# Calculated maximum shift of a host atom and defect formation energy for point defects in crystals that contain tantalum

I calculated the maximum shift of a host atom and defect formation energy for 15 point defects in crystals that contain tantalum with PBEsol, using the unnamed code, and put the results in the table below.

| crystal | crystal structure | defect | max. shift of a host atom (Å) | defect formation energy (eV) |
|---|---|---|---|---|
| BaTa3O6 | R3m | Ta interstitial, cell of 31 atoms | 1.07 | 3.85 |
| Li3TaO4 | Pmn2_1 | Li-on-Ta antisite, cell of 32 atoms | 0.72 | 13.20 |
| ZrTa4C5 | C2/m | O interstitial, cell of 31 atoms | 0.33 | 1.56 |
| TaNb3PN3 | Pm | P-on-N antisite (site 1 of 3), cell of 32 atoms | 0.13 | 1.17 |
| TaAlCu | Amm2 | Cu-on-Al antisite (next to 4 Al, 2 Cu and 6 Ta), cell of 36 atoms | 0.12 | 0.58 |
| TaCo2 | R-3m | Ta-on-Co antisite (site 1 of 2), +1% biaxial strain in the (111) plane, cell of 24 atoms | 0.11 | 1.45 |
| ScZrTaO6 | P4_2nm | Zr-on-Ta antisite, cell of 36 atoms | 0.11 | 1.14 |
| Ta3WMo2 | Amm2 | Ta vacancy (next to 4 Mo, 8 Ta and 2 W), cell of 23 atoms | 0.09 | 3.60 |
| TaCr2 | P6_3/mmc | H interstitial, cell of 37 atoms | 0.07 | 0.08 |
| Ba3TiTa2O9 | P-3m1 | Ti-on-Ta antisite, cell of 45 atoms | 0.05 | −1.37 |
| ZrHf2Ta3N6 | P3m1 | Hf-on-Ta antisite (site 1 of 3), cell of 48 atoms | 0.04 | −1.07 |
| TaWMoP3 | P3m1 | Ta-on-Mo antisite, cell of 24 atoms | 0.03 | −0.54 |
| TaV4Mo | F-43m | V-on-Ta antisite, cell of 24 atoms | 0.02 | 0.74 |
| Ta5NbN6 | Pm | Nb-on-Ta antisite (site 4 of 5), cell of 24 atoms | 0.01 | 0.04 |
| TaNbAl6 | Cmmm | Nb-on-Ta antisite, −0.75% biaxial strain in the (010) plane, cell of 32 atoms | 0.00 | −0.44 |

The defect formation energy ranges from −1.37 eV for the Ti-on-Ta antisite in Ba3TiTa2O9 up to 13.20 eV for the Li-on-Ta antisite in Li3TaO4. There is a general tendency for the defect formation energy to be higher where the maximum shift of a host atom is larger, with some exceptions.

One exception is the Ti-on-Ta antisite in Ba3TiTa2O9 compared with the Nb-on-Ta antisite in Ta5NbN6: the maximum shift of a host atom of the Ti-on-Ta antisite in Ba3TiTa2O9 is larger (0.05 Å against 0.01 Å), but its defect formation energy is lower, at −1.37 eV against 0.04 eV. Taking the 4 crystals that contain oxygen as one group, their mean defect formation energy is 4.21 eV, while the other crystals average 0.65 eV.

Defect energies are for neutral defects, with atoms exchanged with the pure elements.